# Elemental crystals and their elastic constant C33, Young's modulus, transverse speed of sound and density

The following table contains calculated elastic constant C33, Young's modulus, transverse speed of sound and density for 9 elemental crystals. All calculations used PBEsol and were run in GPAW.

| crystal | structure | C33 (GPa) | Young's modulus (GPa) | transverse speed of sound (km/s) | density (g/cm³) |
|---|---|---|---|---|---|
| C | P6_3/mmc | 1337 | 1147.98 | 12.275 | 3.548 |
| Mg | P6_3/mmc | 70 | 48.20 | 3.243 | 1.795 |
| Ti | P6/mmm | 263 | 165.87 | 3.671 | 4.833 |
| Se | P3_121 | 105 | 49.81 | 1.925 | 5.490 |
| Pb | hcp | 61 | 31.35 | 0.988 | 11.564 |
| Sn | P6_3/mmc | 90 | 59.06 | 2.019 | 5.692 |
| Te | P3_221 | 90 | 59.65 | 1.902 | 6.682 |
| S | P3_221 | 121 | 18.68 | 1.832 | 2.205 |
| Si | diamond | 156 | 150.79 | 5.140 | 2.317 |

On the whole, the transverse speed of sound tends to be higher where the Young's modulus is higher. A comparison of Te and Mg runs against this tendency. Te has the higher Young's modulus of the two (59.65 GPa against 48.20 GPa), while its transverse speed of sound (1.902 km/s) is lower than that of Mg (3.243 km/s).